Formation energy, effective hole mass, Young's modulus and volume per atom of crystals that contain oxygen

For 9 crystals that contain oxygen, this entry gives formation energy, effective hole mass, Young's modulus and volume per atom as obtained from r2SCAN+rVV10 calculations in VASP.

| crystal | formation energy (eV/atom) | hole mass (mₑ) | Young's modulus (GPa) | volume per atom (Å³) |
|---|---|---|---|---|
| NiH2O2 (P-3m1) | -1.15 | 1.26 | 118.8 | 7.4 |
| WMoO4 (P-6m2) | -2.09 | 0.49 | 167.4 | 11.3 |
| ZrSiO4 (I-4m2) | -3.17 | 4.40 | 172.2 | 11.4 |
| W3MoO8 (P-6m2) | -2.09 | 0.48 | 171.0 | 11.4 |
| ZrGeO4 (I-4m2) | -2.73 | 4.59 | 161.0 | 12.4 |
| CO2 (Cmce) | -1.35 | 2.58 | 17.1 | 13.1 |
| Ge3SnO6 (R3) | -1.60 | 0.83 | 68.2 | 14.2 |
| MgPbO2 (P4mm) | -1.94 | 1.23 | 43.1 | 17.2 |
| SnO (Pmn2_1) | -1.36 | 0.74 | 37.5 | 18.9 |

In this set the Young's modulus is highest for ZrSiO4 (172.2 GPa) and lowest for CO2 (17.1 GPa). A higher formation energy goes, on the whole, with a lower Young's modulus. Compared with MgPbO2, NiH2O2 has a higher formation energy, -1.15 eV/atom against -1.94 eV/atom. Even so, its Young's modulus of 118.8 GPa is higher than that of MgPbO2, 43.1 GPa.